The maximum shift of a host atom and defect formation energy of lithium interstitials in crystals that contain carbon

Using MACE and MACE-MPA-0, I worked out the maximum shift of a host atom and defect formation energy of 8 lithium interstitials in crystals that contain carbon. The results are gathered in the table.

| crystal | crystal structure | defect | max. shift of a host atom (Å) | defect formation energy (eV) |
|---|---|---|---|---|
| C | C2/m | Li interstitial, cell of 33 atoms | 0.06 | 2.87 |
| SiC | P6_3mc | Li interstitial, cell of 49 atoms | 0.07 | 1.63 |
| GeC7 | P-43m | Li interstitial, cell of 65 atoms | 0.09 | 2.79 |
| Si14GeC | P-4m2 | Li interstitial, cell of 33 atoms | 0.10 | −0.14 |
| SiPbC2 | P3m1 | Li interstitial, cell of 37 atoms | 0.11 | 0.11 |
| LiC | Immm | Li interstitial, cell of 33 atoms | 0.13 | −0.80 |
| CaCO3 | R-3c | Li interstitial, cell of 41 atoms | 0.23 | −0.18 |
| HC2N3 | Cmc2_1 | Li interstitial, cell of 73 atoms | 0.84 | −0.80 |

Crystals with a higher defect formation energy mostly turn out to have a smaller maximum shift of a host atom. The tendency does not hold for the Li interstitial in GeC7 compared with the Li interstitial in SiC. Although the defect formation energy of the Li interstitial in GeC7 is higher (2.79 eV against 1.63 eV), its maximum shift of a host atom, 0.09 Å, is larger than the 0.07 Å of the Li interstitial in SiC. All defects here are neutral, and I give their energies for atoms exchanged with the pure elements.